# Mean nearest-neighbour distance, density of states near the Fermi level and density for a set of crystals that contain antimony

Here we collect calculated mean nearest-neighbour distance, density of states near the Fermi level and density for 9 crystals that contain antimony. The calculations used r2SCAN and were run in VASP. These results do not establish that every crystal listed can be made. Some exist only as computed structures.

| crystal | structure | mean nearest-neighbour distance (Å) | DOS within 0.2 eV of the Fermi level (states/eV per atom) | density (g/cm³) |
|---|---|---|---|---|
| Rh2Sb | antifluorite | 2.596 | 0.40 | 10.10 |
| YAl3Sb4 | Pmm2 | 2.724 | 0.32 | 4.46 |
| InAg4Sn2Sb | I4/mmm | 2.850 | 0.46 | 7.95 |
| SrPd2SbAs | I4mm | 2.748 | 0.38 | 7.56 |
| InB2SbP2 | P3m1 | 2.169 | 0.09 | 4.84 |
| In3Ag3PbSb | Pm | 2.831 | 0.38 | 8.42 |
| InAlSb2 | C222 | 2.878 | 0.35 | 6.26 |
| MnPdSb | half-Heusler | 2.689 | 0.30 | 7.86 |
| In2Ni3Sb2 | C2/m | 2.556 | 0.39 | 8.54 |

Crystals with a higher density of states near the Fermi level mostly have a higher density as well, though this is a tendency and not a strict rule. InAg4Sn2Sb and In2Ni3Sb2 go against this trend. InAg4Sn2Sb has the higher density of states near the Fermi level of the two (0.46 states/eV per atom against 0.39 states/eV per atom), yet its density (7.95 g/cm³) is lower than that of In2Ni3Sb2 (8.54 g/cm³). Likewise, InAlSb2 has a higher density of states near the Fermi level than MnPdSb (0.35 states/eV per atom and 0.30 states/eV per atom), but its density is lower than that of MnPdSb: 6.26 g/cm³ for InAlSb2 compared with 7.86 g/cm³ for MnPdSb.